Each row is one of 13 films that contain titanium. The columns give the work function and density of states near the Fermi level. These are calculated values (PW91, GPAW 26.7.0). Structure relaxation was a separate step. It used another method, PBE.

```
crystal	crystal structure	film	work function (eV)	DOS within 0.2 eV of the Fermi level (states/eV per atom)
TiC(001)	–	9 Å, Ti at the surface	4.480	0.2
Ti3CoO2(10-10)	–	10 Å, Co at the surface	3.735	0.4
TiN(001)	rock salt	8.5 Å	2.859	0.5
TiMoC2(001)	–	9 Å, Mo at the surface	3.925	0.6
ZrTiSi2(010)	Pmn2_1	6.8 Å	2.777	0.6
TiSi2(010)	Fddd	6.2 Å	4.702	0.6
HfTiSi2(100)	Pmn2_1	7.4 Å	3.792	0.6
ZrTiSi4(001)	–	9 Å, Zr at the surface	3.462	0.6
TiH2(111)	fluorite	5.1 Å	4.197	0.7
Ti3AgO2(10-10)	–	10 Å, Ag at the surface	3.665	0.7
HfTiSi4(010)	Amm2	5.4 Å	4.479	0.8
TiGe2(100)	Fddd	6.3 Å	4.076	0.9
Ti2O(10-10)	–	10 Å, Ti at the surface	3.570	1.2
```

Ti2O(10-10) has the highest density of states near the Fermi level in the table, with 1.2 states/eV per atom. TiC(001) has the lowest density of states near the Fermi level, with 0.2 states/eV per atom. Density of states near the Fermi level and work function seem unrelated in this set of crystals. Neither follows the other in a clear way.